Computed effective electron mass and effective hole mass: crystals of space group R3m

For 10 crystals of space group R3m, effective electron mass and effective hole mass were calculated with PBEsol in VASP and are tabulated below.

| crystal | electron mass (mₑ) | hole mass (mₑ) |
|---|---|---|
| AlInAsP | 0.079 | 0.15 |
| Zn4CdSeS4 | 0.142 | 0.35 |
| Mg5Zn3Se7S | 0.152 | 0.41 |
| Si6Ge | 0.260 | 0.21 |
| Pb4Te3Se | 0.311 | 0.44 |
| Al7InP8 | 0.330 | 0.39 |
| B5P3N2 | 0.415 | 0.32 |
| YInSeO | 0.548 | 0.44 |
| Ti2AlNi2Sb | 0.836 | 0.82 |
| LaN3O6 | 3.081 | 2.74 |

Broadly, a crystal with a larger effective hole mass also has a larger effective electron mass. One case against the tendency is Mg5Zn3Se7S versus B5P3N2: effective hole mass 0.41 mₑ against 0.32 mₑ, but effective electron mass 0.152 mₑ against 0.415 mₑ, so the effective electron mass of Mg5Zn3Se7S is smaller. Compared with Si6Ge, Zn4CdSeS4 too has a larger effective hole mass (0.35 mₑ to 0.21 mₑ) and yet a smaller effective electron mass (0.142 mₑ to 0.260 mₑ).